The maximum zone-centre phonon frequency without LO shift, birefringence and effective hole mass of 7 crystals that contain zirconium were calculated with PBE by means of Quantum ESPRESSO. The values are reported in the table below.

| crystal | max. phonon at Γ, no LO shift (cm⁻¹) | birefringence, extraordinary less ordinary index | hole mass (mₑ) |
|---|---|---|---|
| ZrSiO4 (I4_1/amd) | 970 | 0.059 | 2.49 |
| ZrTiO4 (P-42_1m) | 762 | 0.161 | 2.62 |
| Zr3N4 (Fd-3m) | 760 | 0.000 | 0.64 |
| Ba2ZrTiO6 (Fm-3m) | 744 | 0.000 | 1.23 |
| Zr2HfTiO8 (I-42m) | 725 | -0.165 | 1.71 |
| ZrO2 (fluorite) | 550 | 0.000 | 0.71 |
| ZrPtSn (half-Heusler) | 181 | 0.000 | 0.45 |

A tendency is seen for the effective hole mass to increase with the maximum zone-centre phonon frequency without LO shift: crystals with a higher maximum zone-centre phonon frequency without LO shift mostly show a larger effective hole mass. An exception is provided by Zr3N4 and Zr2HfTiO8. The maximum zone-centre phonon frequency without LO shift is higher for Zr3N4, at 760 cm⁻¹ compared with 725 cm⁻¹, yet the effective hole mass of Zr3N4 is smaller, at 0.64 mₑ compared with 1.71 mₑ. For ZrTiO4 and Zr3N4 the maximum zone-centre phonon frequency without LO shift is practically the same, 762 cm⁻¹ against 760 cm⁻¹. The effective hole mass, however, is 2.62 mₑ in the one case and 0.64 mₑ in the other. The maximum zone-centre phonon frequency without LO shift ranges from 181 cm⁻¹ for ZrPtSn to 970 cm⁻¹ for ZrSiO4.